### Calculated density, mean nearest-neighbour distance and minimum direct gap for crystals that contain germanium

The table below lists the density, mean nearest-neighbour distance and minimum direct gap of 16 crystals that contain germanium, all calculated with LAK in VASP 6.6.1.

| crystal | structure | density (g/cm³) | mean nearest-neighbour distance (Å) | minimum direct gap (eV) |
|---|---|---|---|---|
| Cs3AuGe4 | Pmmn | 4.80 | 3.008 | 1.24 |
| TiGe | zinc blende | 3.81 | 2.575 | 0.64 |
| SiGe2 | C2/m | 4.21 | 2.412 | 1.51 |
| SiGe | Pmma | 3.78 | 2.410 | 1.15 |
| Si5Ge | P-3m1 | 2.82 | 2.378 | 1.60 |
| Si7Ge | Pm | 2.69 | 2.367 | 1.00 |
| HfGeO3 | cubic perovskite | 7.20 | 2.221 | 2.26 |
| ZrGeO4 | R-3m | 6.15 | 2.108 | 2.42 |
| ZrHfGe2O6 | Pmm2 | 5.96 | 2.050 | 2.36 |
| ZrGe2SnO6 | R3m | 5.24 | 2.007 | 3.05 |
| Hf2SiGeO8 | C2/m | 7.61 | 1.874 | 2.42 |
| HfGeO4 | I4_1/a | 8.26 | 1.851 | 5.16 |
| Ge3C5 | P-43m | 5.46 | 1.798 | 2.28 |
| GeO2 | Fd-3m | 2.77 | 1.720 | 3.83 |
| GeC7 | P-43m | 4.43 | 1.664 | 3.08 |
| SiGeO4 | P2_1 | 2.99 | 1.634 | 5.01 |

Crystals with a larger mean nearest-neighbour distance tend to have a smaller minimum direct gap, though the trend is not strict. The trend breaks for SiGe2 relative to Si7Ge, where a larger mean nearest-neighbour distance (2.412 Å rather than 2.367 Å) comes with a minimum direct gap that is larger, namely 1.51 eV rather than 1.00 eV. Hf2SiGeO8 and HfGeO4 are close in mean nearest-neighbour distance (1.874 Å compared with 1.851 Å) while their minimum direct gap values, 2.42 eV and 5.16 eV, are well apart.